The table lists 7 crystals of space group R3. For each, it gives the lattice parameter c, volume per atom and band gap. All values were calculated with r2SCAN+SOC in the unnamed plane-wave code.

| crystal | c (Å) | volume per atom (Å³) | band gap (eV) |
|---|---|---|---|
| Ga7Sb3As4 | 10.1537 | 25.191 | 0.465 |
| Ga7Sb3P4 | 9.9289 | 23.536 | 1.182 |
| LiTi2BiO6 | 13.6937 | 11.476 | 2.963 |
| Li7BiO6 | 15.0482 | 9.766 | 2.755 |
| Li7SbO6 | 14.5134 | 9.169 | 4.572 |
| Li7NbO6 | 14.5755 | 9.145 | 4.264 |
| Li7TaO6 | 14.5712 | 9.140 | 4.966 |

A larger volume per atom mostly goes with a smaller band gap. The link is not strict. LiTi2BiO6 and Li7BiO6 break this trend. LiTi2BiO6 has the larger volume per atom of the two, 11.476 Å³ against 9.766 Å³. Yet its band gap is larger: 2.963 eV against 2.755 eV. 3 of the crystals contain antimony. Their mean volume per atom is 19.299 Å³. For the others it is 9.882 Å³.